Below are the mean nearest-neighbour distance and minimum direct gap of 10 sheets that contain chlorine. They were calculated with Quantum ESPRESSO, using PBE+D3(BJ).

```
crystal                            form  mean nearest-neighbour distance (Å)  minimum direct gap (eV)
Zn2PCl                     single layer                               2.3359                      0.2
Al2Cu2Bi2S3Cl8             single layer                               2.2336                      1.4
Ag4I2BrCl                  single layer                               2.7456                      1.9
InClO                      single layer                               2.2796                      2.9
BiClO                          3 layers                               2.5778                      3.1
CdCl2           turned 180°, Cl over Cl                               2.6539                      3.8
ZnCl2                          3 layers                               2.2902                      4.0
ZnCd2Cl6                   single layer                               2.5523                      4.1
MgZnCl4                        3 layers                               2.4804                      4.4
AlClO                      single layer                               2.0181                      6.1
```

In these results, mean nearest-neighbour distance and minimum direct gap did not appear to be related in any clear way. AlClO had the largest minimum direct gap in the table (6.1 eV), and Zn2PCl had the smallest minimum direct gap (0.2 eV).